The table holds calculated mean nearest-neighbour distance, elastic constant C11 and elastic constant C33 of 9 crystals of space group R-3m. Method: SevenNet-l3i5. Program: SevenNet 0.13.0. The mean atomic mass comes from the formula, not from the calculations.

| crystal | mean atomic mass (u) | mean nearest-neighbour distance (Å) | C11 (GPa) | C33 (GPa) |
|---|---|---|---|---|
| Ga4C | 58 | 2.08 | 58.66 | 93 |
| ErYAg6 | 113 | 2.98 | 94.80 | 87 |
| AgBiO2 | 87 | 2.17 | 117.54 | 168 |
| Zr2TiZn | 74 | 2.95 | 123.12 | 133 |
| CoPtSi2Ge2 | 76 | 2.38 | 150.47 | 139 |
| AuPt | 196 | 2.86 | 268.89 | 254 |
| Hf2Ga2InN5 | 68 | 2.23 | 281.06 | 170 |
| Hf3Ge3N8 | 62 | 1.99 | 332.28 | 341 |
| Nb5C2N3 | 53 | 2.21 | 408.85 | 393 |

Crystals with a higher elastic constant C33 mostly have a higher elastic constant C11 as well. Compare Ga4C and ErYAg6. For Ga4C, the elastic constant C33 is 93 GPa, for ErYAg6 it is 87 GPa. So the elastic constant C33 of Ga4C is higher. But the elastic constant C11 of Ga4C, 58.66 GPa, is lower than that of ErYAg6, 94.80 GPa. The elastic constant C33 is highest for Nb5C2N3 (393 GPa) and lowest for ErYAg6 (87 GPa). For the 3 crystals that contain nitrogen, the elastic constant C33 averages 301 GPa. For the remaining crystals it averages 146 GPa. AgBiO2 and Hf2Ga2InN5 almost match in elastic constant C33 (168 GPa, 170 GPa). In elastic constant C11 they differ clearly (117.54 GPa, 281.06 GPa).